## Band gap and refractive index at 193 nm across a set of crystals of four elements

Here we collect 10 crystals of four elements and list their band gap and refractive index at 193 nm. All values were calculated with mTASK, using VASP 6.6.1. Before these calculations, the structures had been relaxed with r2SCAN, which is not the method used for the values here.

```
crystal	structure	band gap (eV)	refractive index at 193 nm
Sc2In2Sb3F3	C2	0.2	1.2
Sc2In2P3F3	C2	1.4	1.3
CaMg2BiN	P4/mmm	0.9	1.6
CaMg2SbN	P4/mmm	1.2	1.6
SrCaRu2O6	P4/mmm	0.0	1.7
CaMg2AsN	P4/mmm	1.4	2.0
SrCaSn2O6	P4/mmm	3.1	2.0
CaMg2PN	P4/mmm	1.7	2.1
Ga2TeSeS	Cc	3.1	2.2
SrCaZr2O6	P4/mmm	4.9	2.5
```

If we sort the table by refractive index at 193 nm, SrCaZr2O6 comes out on top with 2.5 and Sc2In2Sb3F3 at the bottom with 1.2. You will see that refractive index at 193 nm and band gap tend to rise together: where the refractive index at 193 nm is higher, the band gap is mostly larger as well. The tendency does not hold everywhere. Take SrCaRu2O6 and Sc2In2P3F3: SrCaRu2O6 has the higher refractive index at 193 nm, 1.7 against 1.3, but its band gap of 0.0 eV is smaller than the 1.4 eV of Sc2In2P3F3. It helps to group the crystals. Those that contain calcium, 7 in all, have a mean refractive index at 193 nm of 1.9, while the others come to 1.6.

These results do not tell us whether each crystal can be made. Some of them exist only as calculations.